### Computed values: formation energy and volume per atom of crystals of space group P6_3/mmc

Below are the formation energy and volume per atom of 18 crystals of space group P6_3/mmc. We calculated them with MACE-MPA-0, using MACE. Mean atomic mass comes from the chemical formula alone. No calculation was needed for it.

```
crystal    mean atomic mass (u)  formation energy (eV/atom)  volume per atom (Å³)
NbN                          53                      -0.997                10.913
Hf2Al3C4                     54                      -0.560                11.885
Zn4AlInO7                    40                      -1.900                12.021
Fe3Ge                        60                      -0.085                12.085
Fe2Ge                        61                      -0.038                12.267
Zr4Al3C6                     40                      -0.641                12.448
Cu3Au                        97                      -0.035                13.596
Ir2Si                       138                      -0.304                13.798
Pd2Ge                        95                      -0.424                15.376
Li9Ge4                       27                      -0.353                15.856
Nb2InC                       78                      -0.463                16.266
Ga2W                        108                       0.524                16.413
Ca3BAsO3                     32                      -2.461                16.840
GaAu2                       155                      -0.096                17.717
Ti3In                        65                      -0.138                18.116
GaCuS2                       49                      -0.387                19.616
Na2Te                        58                      -0.885                28.093
Na2MgPb                      69                      -0.137                29.049
```

The mean atomic mass says little about the volume per atom here. The two do not follow each other in any clear way. 3 crystals in the table contain aluminium. Their mean volume per atom is 12.118 Å³. The rest average 17.067 Å³. Na2MgPb has the largest volume per atom in the table, at 29.049 Å³. NbN has the smallest volume per atom, at 10.913 Å³.